A look at density of states near the Fermi level and work function in films with (100) faces that contain germanium

Here are 15 films with (100) faces that contain germanium with their density of states near the Fermi level and work function. Every value comes from a PBE calculation run in Quantum ESPRESSO 7.5.

```
crystal           crystal structure                    film  DOS within 0.2 eV of the Fermi level (states/eV per atom)  work function (eV)
NiIrGe2(100)                 Pmn2_1                   3.6 Å                                                      0.735               4.649
Rh3SiGe2(100)                     –  9 Å, Si at the surface                                                      0.603               4.870
LaPd2Ge2(100)                I4/mmm                   4.4 Å                                                      0.842               3.996
WSiGe(100)                     Cmcm                   9.3 Å                                                      0.524               4.399
Pt6Si3GeSn2(100)                  –  8 Å, Sn at the surface                                                      0.364               4.298
W3Si4Ge2(100)                  C2/m                  12.0 Å                                                      0.663               4.495
NiPdSiGe(100)                Pmn2_1                   3.5 Å                                                      0.510               4.645
WMoSi2Ge2(100)                 C2/m                  16.2 Å                                                      0.483               4.472
Rh3Ge2Sb(100)                     –  9 Å, Sb at the surface                                                      0.744               4.422
NbNi2Ge(100)                   Pmmn                   8.0 Å                                                      1.029               4.508
MoSiGe(100)                    I4mm                   8.2 Å                                                      0.660               4.717
NiPtGe2(100)                 Pmn2_1                   7.3 Å                                                      0.516               4.618
TaWSi2Ge2(100)                 C2/m                   8.2 Å                                                      0.684               4.324
CoNi3Si3Ge(100)                   –  8 Å, Ge at the surface                                                      0.442               4.910
NiGe(100)                      Pnma                   5.4 Å                                                      0.675               4.449
```

No crystal in the table exceeds the work function of CoNi3Si3Ge(100), at 4.910 eV, and none falls below that of LaPd2Ge2(100), at 3.996 eV. Sorting the crystals by work function does not bring any clear order to their densities of states near the Fermi level.